Calculated elastic constant C13, shear modulus, elastic constant C44 and elastic constant C33 of crystals of three elements

Listed here are elastic constant C13, shear modulus, elastic constant C44 and elastic constant C33 for 16 crystals of three elements. They were obtained from calculations with LAMMPS at the EAM level.

| crystal | structure | C13 (GPa) | shear modulus (GPa) | C44 (GPa) | C33 (GPa) |
|---|---|---|---|---|---|
| TiAl2Cu | R3m | 50.70 | 31.09 | 27.41 | 135 |
| Ti2CuAg | P3m1 | 70.47 | 33.75 | 32.57 | 181 |
| Co5CuAg2 | P3m1 | 97.62 | 44.31 | 37.41 | 237 |
| Ti3Cu7Mo3 | R3m | 87.18 | 56.85 | 42.17 | 226 |
| Fe2Co2Pd | R3m | 91.47 | 49.02 | 44.72 | 264 |
| Co5Ni4Ag | P3m1 | 93.91 | 56.95 | 46.86 | 267 |
| FeCo2Pd | P-6m2 | 103.87 | 50.05 | 47.54 | 261 |
| Ni2Cu4Pt | R3m | 81.28 | 54.81 | 47.54 | 255 |
| Fe3Co2Pd | P-3m1 | 110.06 | 62.43 | 54.13 | 337 |
| NiCu2Ag | P4mm | 111.89 | 29.13 | 55.73 | 143 |
| Co3Ni3Pt | R3m | 117.77 | 63.01 | 57.42 | 299 |
| Co5Ni4Pt | P3m1 | 113.82 | 63.80 | 59.03 | 299 |
| ZrTaCu2 | P4mm | 121.31 | 40.13 | 75.57 | 161 |
| Fe5Co2Ni3 | P4/mmm | 127.33 | 47.81 | 98.01 | 169 |
| Co5Ni2Pt3 | P4/mmm | 178.78 | 60.67 | 101.11 | 213 |
| CoNi2Cu | P4mm | 135.05 | 74.93 | 109.77 | 217 |

The elastic constant C33 and the shear modulus broadly rise together: a higher elastic constant C33 usually comes with a higher shear modulus. Fe2Co2Pd and Co5Ni2Pt3 do not follow this tendency. Fe2Co2Pd has the higher elastic constant C33 (264 GPa against 213 GPa), but its shear modulus (49.02 GPa) is lower than that of Co5Ni2Pt3 (60.67 GPa).